**Crystals of space group I-42m that contain oxygen and their calculated mean nearest-neighbour distance and formation energy**

Calculations with SevenNet at the SevenNet-0 level supply the mean nearest-neighbour distance and formation energy of the 15 crystals of space group I-42m that contain oxygen assembled in the table. The mean atomic mass requires no calculation, since it is fixed by the formula of each crystal. Some of the crystals considered here exist only on paper, and calculations of this kind do not reveal whether all of them can be made.

```
crystal,mean nearest-neighbour distance (Å),mean atomic mass (u),formation energy (eV/atom)
Na3NbO8,1.7788,24.2,-1.31
CaLi2SiO4,1.8295,18.3,-2.71
K3NbO8,1.8603,28.2,-1.41
Hf3SiO8,1.8927,57.6,-3.35
Rb3NbO8,1.8954,39.8,-1.39
ZrTi3O8,1.9106,30.2,-3.07
Cs3NbO8,1.9388,51.6,-1.39
LaLuAl2O6,2.0029,46.4,-3.31
Al2SnPbO6,2.0129,47.6,-2.01
BaAl2SnO6,2.0444,40.6,-2.35
LaLuTi2O6,2.0852,50.6,-3.20
KTi2BiO6,2.0994,44.0,-2.42
KScNb2O6,2.1306,36.6,-2.53
LaLuSc2O6,2.1324,50.0,-3.45
Ba3Sr3Pb2SO,2.9161,113.7,-1.23
```

- Of the crystals in the table, Ba3Sr3Pb2SO has the highest formation energy, at −1.23 eV/atom, while LaLuSc2O6 has the lowest, at −3.45 eV/atom.
- Across the table, the formation energy and the mean nearest-neighbour distance appear largely unrelated.
- The 3 crystals that contain lutetium have a mean formation energy of −3.32 eV/atom, compared with −2.10 eV/atom for the remainder.